**Computed density and mean nearest-neighbour distance of crystals of space group Pm that contain phosphorus**

Values of density and mean nearest-neighbour distance were calculated for 13 crystals of space group Pm that contain phosphorus using PBEsol in VASP and are tabulated here. The mean atomic mass is computed from the formula and is not an output of the calculations.

\begin{tabular}{lrrr}
\hline
crystal & mean atomic mass (u) & density (g/cm³) & mean nearest-neighbour distance (Å) \\
\hline
Cr3Ru3P2 & 65 & 8.7 & 2.3289 \\
In4PN3 & 67 & 6.3 & 2.2034 \\
Sb4P3I3 & 96 & 5.5 & 2.7565 \\
B12Bi2SbAs3P6 & 45 & 5.4 & 2.0318 \\
In3SbP2 & 88 & 5.2 & 2.5854 \\
GaInAsP & 73 & 5.0 & 2.4262 \\
Ga8Sb2As3P3 & 70 & 5.0 & 2.4172 \\
Ga6Sb2AsP3 & 69 & 5.0 & 2.4129 \\
AlGa3As3P & 61 & 4.6 & 2.4085 \\
Al2Ga2PN3 & 33 & 4.3 & 1.9664 \\
Cu3PS4 & 44 & 4.3 & 2.1679 \\
AlGa2BP2N2 & 33 & 4.1 & 1.8581 \\
Al3Ga2InP6 & 43 & 3.4 & 2.3740 \\
\hline
\end{tabular}

There is a positive tendency: where the mean atomic mass is higher, the mean nearest-neighbour distance is usually larger. In4PN3 is an exception to this: its mean atomic mass is higher than that of AlGa3As3P (67 u against 61 u), yet its mean nearest-neighbour distance is smaller (2.2034 Å against 2.4085 Å).